Films with (110) faces: calculated ionisation energy and minimum direct gap

Using HSE06+D3(BJ) in VASP, we computed the ionisation energy and minimum direct gap of 9 films with (110) faces. The table summarizes what came out. Keep in mind that the geometries come from an earlier relaxation with PBEsol.

| crystal | crystal structure | film | ionisation energy (eV) | minimum direct gap (eV) |
|---|---|---|---|---|
| LiCl(110) | rock salt | 14.3 Å | 7.7 | 6.4 |
| SnC(110) | zinc blende | 3.6 Å, H-capped | 5.5 | 4.2 |
| ZnS(110) | zinc blende | 5.7 Å | 6.7 | 3.7 |
| SiC(110) | zinc blende | 6.2 Å, H-capped | 5.8 | 3.4 |
| CuI(110) | zinc blende | 4.2 Å | 5.5 | 3.3 |
| SrTe(110) | rock salt | 14.0 Å | 4.6 | 2.3 |
| InAs(110) | zinc blende | 6.5 Å | 5.3 | 1.5 |
| InSb(110) | zinc blende | 11.5 Å | 4.9 | 1.3 |
| LiAsSe2(110) | C2/m | 10.9 Å | 5.5 | 0.9 |

Sorting by ionisation energy and by minimum direct gap gives broadly similar orders, since crystals with a higher ionisation energy tend to have a larger minimum direct gap. When LiAsSe2(110) and SrTe(110) are compared, the tendency is reversed: LiAsSe2(110) has the higher ionisation energy, 5.5 eV against 4.6 eV, yet its minimum direct gap is smaller, 0.9 eV against 2.3 eV. SiC(110) and SnC(110) are a further exception. The ionisation energy is higher for SiC(110) (5.8 eV) than for SnC(110) (5.5 eV), but the minimum direct gap does not follow, since 3.4 eV for SiC(110) is smaller than 4.2 eV for SnC(110).